In the table below, 7 crystals of three elements are listed together with their density of states near the Fermi level and mean nearest-neighbour distance, which were calculated with PBEsol using VASP.

| crystal | structure | DOS within 0.2 eV of the Fermi level (states/eV per atom) | mean nearest-neighbour distance (Å) |
|---|---|---|---|
| InB3N4 | P3m1 | 0.163 | 1.605 |
| Cr2CN | P-6m2 | 0.458 | 2.004 |
| TiSnO | P3m1 | 0.472 | 2.310 |
| Lu2Pd2Si | P4/mbm | 0.490 | 2.708 |
| PdIrGe | P6_3/mmc | 0.542 | 2.553 |
| ZrVN2 | P-3m1 | 0.703 | 2.138 |
| HoPtBi | P4_2/mmc | 1.460 | 2.921 |

As a rule, the crystals with the larger mean nearest-neighbour distance are also those with the higher density of states near the Fermi level. This does not hold for Lu2Pd2Si and ZrVN2. The mean nearest-neighbour distance of Lu2Pd2Si is larger (2.708 Å against 2.138 Å), but its density of states near the Fermi level is lower (0.490 states/eV per atom against 0.703 states/eV per atom).